## Minimum direct gap and effective electron mass of crystals that contain scandium from calculation

The table below lists the minimum direct gap and effective electron mass of 10 crystals that contain scandium, calculated at the r2SCAN level with VASP 6.6.1. The geometries were taken from earlier relaxations performed with PBE.

\begin{tabular}{lrr}
\hline
crystal & minimum direct gap (eV) & electron mass (mₑ) \\
\hline
ScAlGa2O6 (R3) & 4.6 & 0.387 \\
MgSc6HfO12 (C2) & 4.5 & 0.779 \\
CaSc2SnO6 (R3) & 4.1 & 0.591 \\
Sc2HfPbO6 (Pmn2\_1) & 3.6 & 2.886 \\
BaSc2SnO6 (R3) & 3.5 & 0.561 \\
ScAlGa2N4 (P3m1) & 2.8 & 0.242 \\
Sc4GaN5 (C2/m) & 1.7 & 0.338 \\
Sc5In3N8 (Pmm2) & 1.4 & 0.380 \\
ScInN2 (P4/mmm) & 1.2 & 0.123 \\
Sc5In2N7 (I4/mmm) & 0.7 & 0.293 \\
\hline
\end{tabular}

Across the table, the minimum direct gap generally follows the effective electron mass: where the effective electron mass is larger, the minimum direct gap is usually larger too. Not all pairs follow the trend. For Sc2HfPbO6, the effective electron mass is larger than for ScAlGa2O6 (2.886 mₑ against 0.387 mₑ), while the minimum direct gap of Sc2HfPbO6 (3.6 eV) is smaller than that of ScAlGa2O6 (4.6 eV). A further exception concerns Sc5In3N8 and ScAlGa2N4: although Sc5In3N8 has the larger effective electron mass (0.380 mₑ against 0.242 mₑ), its minimum direct gap of 1.4 eV is smaller than the 2.8 eV found for ScAlGa2N4. Of all entries, Sc2HfPbO6 shows the largest effective electron mass, 2.886 mₑ, and ScInN2 the smallest, 0.123 mₑ. Although ScAlGa2O6 and Sc5In3N8 have nearly the same effective electron mass (0.387 mₑ and 0.380 mₑ), their minimum direct gaps differ clearly, at 4.6 eV and 1.4 eV. For the 5 crystals that contain oxygen, the mean effective electron mass amounts to 1.041 mₑ, whereas the other crystals have a mean of 0.275 mₑ.